# Elastic constant C44 and longitudinal speed of sound of crystals of the CsCl type

For 13 crystals of the CsCl type we computed the elastic constant C44 and longitudinal speed of sound with PBE in VASP, and the results are collected in the table.

```json
[
  {"crystal": "InI", "C44 (GPa)": 4, "longitudinal speed of sound (km/s)": 2.2},
  {"crystal": "FeRu", "C44 (GPa)": 152, "longitudinal speed of sound (km/s)": 5.8},
  {"crystal": "InNi", "C44 (GPa)": 60, "longitudinal speed of sound (km/s)": 4.3},
  {"crystal": "HfRu", "C44 (GPa)": 80, "longitudinal speed of sound (km/s)": 4.9},
  {"crystal": "MnAu", "C44 (GPa)": 65, "longitudinal speed of sound (km/s)": 3.6},
  {"crystal": "YAu", "C44 (GPa)": 34, "longitudinal speed of sound (km/s)": 3.6},
  {"crystal": "AlRu", "C44 (GPa)": 125, "longitudinal speed of sound (km/s)": 6.7},
  {"crystal": "LiHg", "C44 (GPa)": 25, "longitudinal speed of sound (km/s)": 2.5},
  {"crystal": "SrMg", "C44 (GPa)": 19, "longitudinal speed of sound (km/s)": 3.7},
  {"crystal": "RuGe", "C44 (GPa)": 42, "longitudinal speed of sound (km/s)": 5.4},
  {"crystal": "MgSc", "C44 (GPa)": 54, "longitudinal speed of sound (km/s)": 6.0},
  {"crystal": "LiPb", "C44 (GPa)": 15, "longitudinal speed of sound (km/s)": 2.5},
  {"crystal": "FeRh", "C44 (GPa)": 107, "longitudinal speed of sound (km/s)": 5.6}
]
```

There is a tendency in the table: a higher elastic constant C44 mostly comes with a higher longitudinal speed of sound. The tendency does not hold for HfRu and MgSc. The elastic constant C44 of HfRu is higher, 80 GPa compared with 54 GPa, but its longitudinal speed of sound, 4.9 km/s, is lower than that of MgSc, 6.0 km/s. MnAu and RuGe do not follow the tendency either. With 65 GPa for MnAu and 42 GPa for RuGe, the elastic constant C44 is higher for MnAu, while the longitudinal speed of sound is lower for MnAu, at 3.6 km/s against 5.4 km/s. Averaged over the 4 crystals that contain ruthenium, the elastic constant C44 is 100 GPa. For the remaining crystals the average is 43 GPa. The highest elastic constant C44 belongs to FeRu (152 GPa), the lowest elastic constant C44 to InI (4 GPa).